# Crystals of space group P3m1 that contain germanium, calculated formation energies

The table below lists the formation energies of 8 crystals of space group P3m1 that contain germanium, calculated with PBE in VASP. The column for mean atomic mass came from the formula alone, not from the calculations.

| crystal | formation energy (eV/atom) | mean atomic mass (u) |
|---|---|---|
| GeSnPb4C2 | 0.9117 | 131 |
| Ge4SnC | 0.5205 | 70 |
| TaGe3Sn4 | 0.4214 | 109 |
| VGaGe2 | 0.2660 | 66 |
| Ge4SnPb3 | 0.2243 | 129 |
| SiGe4Sn | 0.0602 | 73 |
| Li18Si7Ge | -0.2660 | 15 |
| Li18Si5Ge3 | -0.2904 | 19 |

The formation energy was highest for GeSnPb4C2 (0.9117 eV/atom) and lowest for Li18Si5Ge3 (-0.2904 eV/atom). On the whole, the mean atomic mass tended to be higher where the formation energy was higher. An exception to this was found in Ge4SnC compared with Ge4SnPb3: 0.5205 eV/atom against 0.2243 eV/atom for the formation energy, which is higher for Ge4SnC, but 70 u against 129 u for the mean atomic mass, which is lower for Ge4SnC. Averaged over the 3 crystals that contain silicon, the formation energy was -0.1654 eV/atom. For the remaining crystals the mean was 0.4688 eV/atom.